Calculated density and volume per atom of crystals of space group R3m

For 12 crystals of space group R3m, the density and volume per atom listed here were calculated with r2SCAN, using VASP 6.6.1.

```
crystal      density (g/cm³)  volume per atom (Å³)
FeNi2Pd                  9.5                 12.22
SrZrNi2Sb2               6.7                 22.24
GaInCdO4                 6.7                 12.84
Cd5Te4S                  5.5                 33.17
ScZn3InO6                5.4                 12.56
CaSnO3                   5.2                 13.15
B5As4N                   5.0                 12.25
Ca4SiGe7                 4.1                 23.72
CsRbLiInCl6              3.3                 27.47
Si2C3                    3.3                  9.36
Na3SbSeS3                3.2                 23.86
Si3C                     2.7                 14.65
```

Of the crystals listed, Cd5Te4S has the largest volume per atom, 33.17 Å³, and Si2C3 the smallest, 9.36 Å³. No clear connection between the density and the volume per atom appears in these data. The density of a crystal is the mean atomic mass over the volume per atom, and for masses in u and volumes in Å³ a factor of 1.6605 converts the result to g/cm³. Among the 3 crystals that contain oxygen, the mean volume per atom is 12.85 Å³, compared with 19.88 Å³ for the remaining ones. For Cd5Te4S and ScZn3InO6, the density is close (5.5 g/cm³ and 5.4 g/cm³), whereas the volume per atom is not (33.17 Å³ and 12.56 Å³).